## Table of Fermi velocity and density of states near the Fermi level for crystals that contain gold

For 11 crystals that contain gold, the Fermi velocity and density of states near the Fermi level were computed with LAK, using VASP. The results are given in the table. We took the structures as relaxed with r2SCAN and did not relax them again. No calculation was needed for the mean atomic mass, since it follows from the formula.

| crystal | structure | mean Fermi velocity (×10⁵ m/s) | DOS within 0.2 eV of the Fermi level (states/eV per atom) | mean atomic mass (u) |
|---|---|---|---|---|
| AlAu2 | I4/mmm | 12.617 | 0.2 | 140 |
| CuAu | P4/mmm | 12.176 | 0.3 | 130 |
| InAuGe | half-Heusler | 10.036 | 0.3 | 128 |
| InAgAuPd | F-43m | 12.259 | 0.3 | 132 |
| InCoAgAu | F-43m | 10.575 | 0.3 | 120 |
| AuSn | CsCl type | 13.049 | 0.4 | 158 |
| CuAuSnBi | P3m1 | 8.528 | 0.4 | 147 |
| AuSn | Cmcm | 11.152 | 0.4 | 158 |
| Ni2AuSn | F-43m | 6.190 | 0.6 | 108 |
| TlAuSe2 | I-4m2 | 3.852 | 0.7 | 140 |
| AuPd3 | Cmmm | 2.758 | 1.4 | 129 |

The Fermi velocity and the density of states near the Fermi level tend to move in opposite directions here: a higher Fermi velocity usually comes with a lower density of states near the Fermi level. Compare AuSn (CsCl type) with InAuGe. Although AuSn (CsCl type) has the higher Fermi velocity (13.049 ×10⁵ m/s versus 10.036 ×10⁵ m/s), its density of states near the Fermi level of 0.4 states/eV per atom is higher than the 0.3 states/eV per atom of InAuGe. Looking at the Fermi velocity column, the largest value is 13.049 ×10⁵ m/s for AuSn (CsCl type) and the smallest is 2.758 ×10⁵ m/s for AuPd3.